For 6 crystals that contain sodium, the table gives the transverse speed of sound and bulk modulus as calculated with PW91 in SIESTA 5.4.2.

```
crystal	structure	transverse speed of sound (km/s)	bulk modulus (GPa)
NaLiNb2O6	R3	3.092	100.8
NaLiS	half-Heusler	2.903	33.0
Cs2NaInF6	Fm-3m	2.115	38.0
NaBiTe2	R-3m	1.679	31.3
Na3LiBr4	P-43m	0.783	14.1
Na3LiI4	P-43m	0.450	11.4
```

Of all entries, NaLiNb2O6 has the highest transverse speed of sound (3.092 km/s) and Na3LiI4 the lowest transverse speed of sound (0.450 km/s). In most cases, a crystal with a higher bulk modulus also has a higher transverse speed of sound. Cs2NaInF6 and NaLiS are an exception. With 38.0 GPa against 33.0 GPa, Cs2NaInF6 has the higher bulk modulus, yet its transverse speed of sound of 2.115 km/s is lower than the 2.903 km/s of NaLiS.